The table lists the maximum gap near the Fermi level and maximum atomic spin moment of 7 point defects in crystals that contain gallium, calculated with LDA in GPAW. A relaxation with PBEsol preceded these calculations and supplied the crystal structures.

```
crystal    crystal structure                                            defect  max. gap near the Fermi level (eV)  max. spin moment of an atom (μB)
Al2Ga3P5                 R3m  P-on-Ga antisite (site 2 of 3), cell of 30 atoms                               0.717                               0.0
Al2GaN3                   Cm                        Pb-doped, cell of 36 atoms                               1.823                               0.1
GaN              zinc blende                  N interstitial, cell of 33 atoms                               1.266                               0.2
GaAlN2                Pmn2_1                         O-doped, cell of 32 atoms                               2.278                               0.2
ScAl2GaO6                 R3                        Ge-doped, cell of 40 atoms                               2.883                               0.2
AlGaO3                   R3c                      Ga vacancy, cell of 39 atoms                               3.735                               0.3
ZnGaTlO4                 R3m                      Tl vacancy, cell of 27 atoms                               0.684                               0.3
```

No consistent trend connects the maximum gap near the Fermi level with the maximum atomic spin moment in this table.